## Survey of substitution energy, change in volume per atom and distance to the site's neighbours in cobalt-doped crystals

This table brings together the substitution energy, change in volume per atom and distance to the site's neighbours of 13 cobalt-doped crystals. The numbers come from calculations with PET-OMat-S in UPET.

\begin{tabular}{lrrrrr}
\hline
crystal & crystal structure & defect & substitution energy (eV) & change in volume (\%) & mean distance to neighbours (Å) \\
\hline
Si3Ge & P-4m2 & Co-doped, cell of 32 atoms & 1.798 & -0.9 & 2.23 \\
Pd2Si & P-62m & Co-doped, cell of 27 atoms & 0.538 & -1.3 & 2.31 \\
ScNi2 & cubic Laves & Co-doped, cell of 24 atoms & 0.336 & -0.1 & 2.43 \\
Al4CuRu & I422 & Co-doped, cell of 24 atoms & 0.328 & -2.3 & 2.50 \\
BaHfAl6Ni4 & P6/mmm & Co-doped, cell of 36 atoms & 0.649 & 0.0 & 2.54 \\
Cu & hcp & Co-doped, cell of 36 atoms & 0.658 & -0.2 & 2.54 \\
TiNiSi2 & Pmmm & Co-doped, cell of 32 atoms & 0.122 & -0.1 & 2.61 \\
Zr2InPd2Sb & I-42d & Co-doped, cell of 24 atoms & 0.558 & -1.5 & 2.67 \\
LiPd2Sn & Heusler & Co-doped, cell of 32 atoms & 1.379 & -1.0 & 2.69 \\
TiPt3 & Cu3Au type & Co-doped, cell of 32 atoms & 0.537 & -1.0 & 2.73 \\
Pd & fcc & Co-doped, cell of 27 atoms & 0.039 & -0.9 & 2.75 \\
CuAu & P4/mmm & Co-doped, cell of 32 atoms & 0.913 & -0.1 & 2.76 \\
Ti3Ir & Pm-3n & Co-doped, cell of 32 atoms & 1.861 & -0.7 & 2.78 \\
\hline
\end{tabular}

We see no clear connection between the substitution energy and the distance to the site's neighbours across these crystals.

The defects are neutral, and their energies refer to atoms exchanged with the pure elements.